For 10 crystals that contain silicon, the density of states near the Fermi level and Fermi velocity were calculated with LDA in SIESTA and are given below. Structure relaxation was done separately, with PBE, before these calculations. The mean atomic mass is not a result of the calculations. It follows from the formula.

| crystal | DOS within 0.2 eV of the Fermi level (states/eV per atom) | mean atomic mass (u) | mean Fermi velocity (×10⁵ m/s) |
|---|---|---|---|
| HfCoSi (half-Heusler) | 1.7 | 89 | 1.64 |
| HfMoSi (half-Heusler) | 0.8 | 101 | 2.48 |
| CrSi (P6_3/mmc) | 0.7 | 40 | 2.08 |
| Ta2SiC (Pmm2) | 0.6 | 100 | 3.14 |
| Ti2SiGe (C2/m) | 0.6 | 49 | 3.22 |
| TiWSi2 (P-6m2) | 0.4 | 72 | 4.41 |
| TaSiC2 (R3m) | 0.4 | 58 | 3.70 |
| WSi (WC type) | 0.3 | 106 | 4.88 |
| SiGeSn2 (P3m1) | 0.2 | 85 | 4.24 |
| WSiGe (I4mm) | 0.2 | 95 | 4.70 |

In the table, HfCoSi has the lowest Fermi velocity, 1.64 ×10⁵ m/s, and WSi the highest, 4.88 ×10⁵ m/s. A higher density of states near the Fermi level mostly goes with a lower Fermi velocity. The trend does not hold for WSi compared with SiGeSn2. With a density of states near the Fermi level of 0.3 states/eV per atom against 0.2 states/eV per atom, WSi still has the higher Fermi velocity, 4.88 ×10⁵ m/s against 4.24 ×10⁵ m/s. The 3 crystals that contain tungsten have a mean Fermi velocity of 4.66 ×10⁵ m/s. For the others, the mean is 2.93 ×10⁵ m/s.